For 7 crystals with the cubic perovskite structure, we calculate the maximum atomic spin moments with WC, running the calculations in FLEUR MaX-R8.1, and collect the results in the table below. Before these calculations, PBEsol relaxes the crystal structures. The mean atomic mass is simple arithmetic on the formula, not an output of the calculations.

| crystal | max. spin moment of an atom (μB) | mean atomic mass (u) |
|---|---|---|
| CsMnF3 | 4.29 | 49.0 |
| RbMnF3 | 4.28 | 39.5 |
| NaMnF3 | 4.26 | 27.0 |
| LaMnO3 | 2.97 | 48.4 |
| KMnF3 | 4.33 | 30.2 |
| LiMnF3 | 4.25 | 23.8 |
| LaCrO3 | 2.41 | 47.8 |

We find no obvious pattern linking the mean atomic mass to the maximum atomic spin moment across the table. The maximum atomic spin moment ranges from 2.41 μB for LaCrO3 up to 4.33 μB for KMnF3. CsMnF3 and LaMnO3 have nearly the same mean atomic mass, 49.0 u and 48.4 u, but clearly different maximum atomic spin moments, 4.29 μB and 2.97 μB.